Young's modulus, transverse speed of sound and density computed for crystals of space group P4/mmm

Calculated values of Young's modulus, transverse speed of sound and density for 9 crystals of space group P4/mmm follow. Method: PET-OMat-S, program: UPET 0.3.1. Unlike the other columns, mean atomic mass follows directly from the formula.

| crystal | Young's modulus (GPa) | transverse speed of sound (km/s) | mean atomic mass (u) | density (g/cm³) |
|---|---|---|---|---|
| LaSnPb2 | 48.39 | 1.40 | 168.00 | 9.325 |
| La2ZnPd | 31.64 | 1.25 | 112.41 | 7.207 |
| Cs2CdPbBr6 | 22.29 | 1.39 | 106.49 | 4.504 |
| HfAlPd6 | 177.38 | 2.44 | 105.50 | 11.298 |
| Fe2PtRu | 231.91 | 2.69 | 101.96 | 12.852 |
| MnAl2W | 184.19 | 2.94 | 73.19 | 8.371 |
| Al3Co2Ag | 164.90 | 3.16 | 51.11 | 6.398 |
| Al2CoNi | 176.47 | 3.33 | 42.90 | 6.014 |
| Li5InP | 36.20 | 2.44 | 25.78 | 2.406 |

Where the transverse speed of sound is higher, the mean atomic mass is usually lower. Compare MnAl2W with Li5InP: transverse speed of sound 2.94 km/s and 2.44 km/s, mean atomic mass 73.19 u and 25.78 u. Here the higher transverse speed of sound comes with the higher mean atomic mass. Mean transverse speed of sound: 2.97 km/s for the 4 entries that contain aluminium, 1.83 km/s for the rest.